This table gives 15 crystals that contain caesium with their density, band gap and mean nearest-neighbour distance, calculated in VASP with PBEsol. With PBEsol, calculated band gaps usually fall below measured values. These results do not tell whether every crystal here can be made, and some exist only on paper.

| crystal | density (g/cm³) | band gap (eV) | mean nearest-neighbour distance (Å) |
|---|---|---|---|
| CsGeI3 (P4/mbm) | 4.847 | 0.30 | 3.1487 |
| Cs3Sn2PbBr9 (P-3m1) | 4.437 | 0.58 | 3.1258 |
| CsTiI3 (cubic perovskite) | 5.046 | 0.00 | 3.0838 |
| Cs6Y2ScAs3Se3 (P-62m) | 3.973 | 0.00 | 3.0624 |
| Cs2AgSbBr6 (Fm-3m) | 4.761 | 0.63 | 2.9893 |
| CsCdBr3 (P6_3/mmc) | 4.779 | 2.85 | 2.9773 |
| Cs2CdHgBr6 (Fm-3m) | 5.232 | 0.00 | 2.9758 |
| Cs4SnTeS3 (R3m) | 4.026 | 1.81 | 2.9665 |
| Cs2CuBiBr6 (P4/mmm) | 5.026 | 0.00 | 2.8748 |
| Cs3Mg3Br7Cl2 (C2/m) | 3.964 | 3.89 | 2.8134 |
| Cs2SiP2 (Ibam) | 3.682 | 1.22 | 2.7498 |
| Cs2Pt3Se2S2 (Fmm2) | 7.198 | 1.35 | 2.6769 |
| CsLiNb2S6 (R32) | 4.050 | 0.00 | 2.5078 |
| Cs2AgPdF6 (Fm-3m) | 5.868 | 0.00 | 2.2995 |
| CsKNb2O6 (R3m) | 5.477 | 2.57 | 2.0689 |

The highest density belongs to Cs2Pt3Se2S2 (7.198 g/cm³), the lowest density to Cs2SiP2 (3.682 g/cm³). Here density says little about mean nearest-neighbour distance.